**Point defects in crystals that contain cobalt: density of states near the Fermi level and maximum atomic spin moment**

For 9 point defects in crystals that contain cobalt I calculated the density of states near the Fermi level and maximum atomic spin moment with revPBE, using SIESTA, and collected the results below. The crystal structures were relaxed with PBEsol beforehand.

<table>
<tr><th>crystal</th><th>crystal structure</th><th>defect</th><th>DOS within 0.4 eV of the Fermi level (states/eV per atom)</th><th>max. spin moment of an atom (μB)</th></tr>
<tr><td>Co</td><td>Fd-3m</td><td>Ag-doped, cell of 24 atoms</td><td>1.15</td><td>1.77</td></tr>
<tr><td>CoO</td><td>R-3m</td><td>Cr-doped, cell of 28 atoms</td><td>0.81</td><td>2.67</td></tr>
<tr><td>FeCoNi</td><td>I4mm</td><td>Pt-doped, cell of 27 atoms</td><td>1.00</td><td>2.61</td></tr>
<tr><td>Co3Sn2S2</td><td>R-3m</td><td>S-on-Co antisite, cell of 28 atoms</td><td>0.51</td><td>0.51</td></tr>
<tr><td>Cd2Co3Ni3N2</td><td>Pmmm</td><td>25% O</td><td>0.82</td><td>1.15</td></tr>
<tr><td>Al2CoAg</td><td>P4/mmm</td><td>Co-on-Ag antisite, −2.4% biaxial strain in the (001) plane, cell of 32 atoms</td><td>0.45</td><td>0.49</td></tr>
<tr><td>Fe3CoNi4Pd4</td><td>Pmm2</td><td>16.7% Mn</td><td>0.79</td><td>3.27</td></tr>
<tr><td>TaCo2</td><td>P6_3/mmc</td><td>12.5% Fe</td><td>1.31</td><td>1.31</td></tr>
<tr><td>TiNbCo4</td><td>F-43m</td><td>Sn-doped, cell of 24 atoms</td><td>1.39</td><td>0.52</td></tr>
</table>

Sn-doped TiNbCo4 has the highest density of states near the Fermi level in the table at 1.39 states/eV per atom, and the Co-on-Ag antisite in Al2CoAg the lowest at 0.45 states/eV per atom. Sorting by density of states near the Fermi level tells little about maximum atomic spin moment. The two look unrelated in this set.